Crystals that contain aluminium: effective electron mass, density and mean nearest-neighbour distance

For 7 crystals that contain aluminium, PW91 calculations in SIESTA 5.4.2 yield the effective electron mass, density and mean nearest-neighbour distance shown in the table.

```
crystal,electron mass (mₑ),density (g/cm³),mean nearest-neighbour distance (Å)
Sc2AlGaO6 (R3),0.613,4.4,1.96
ScAlBi2O6 (R3),0.555,7.7,2.05
Y2Al5InN8 (R-3m),0.418,5.2,2.16
ScZnAlO4 (R3m),0.399,4.3,1.95
Al7As2P3N2 (Imm2),0.187,3.0,2.24
YAl2InN4 (Cmmm),0.138,5.5,2.25
AlAgTe2 (I-42d),0.110,5.1,2.71
```

The effective electron mass ranges from 0.110 mₑ for AlAgTe2 up to 0.613 mₑ for Sc2AlGaO6. Crystals with a larger effective electron mass mostly have a smaller mean nearest-neighbour distance.

Compare ScAlBi2O6 and ScZnAlO4. The effective electron mass of ScAlBi2O6 is larger, 0.555 mₑ against 0.399 mₑ, yet its mean nearest-neighbour distance of 2.05 Å is larger than the 1.95 Å of ScZnAlO4. For the 3 crystals that contain oxygen, the effective electron mass averages 0.522 mₑ. The rest average 0.213 mₑ.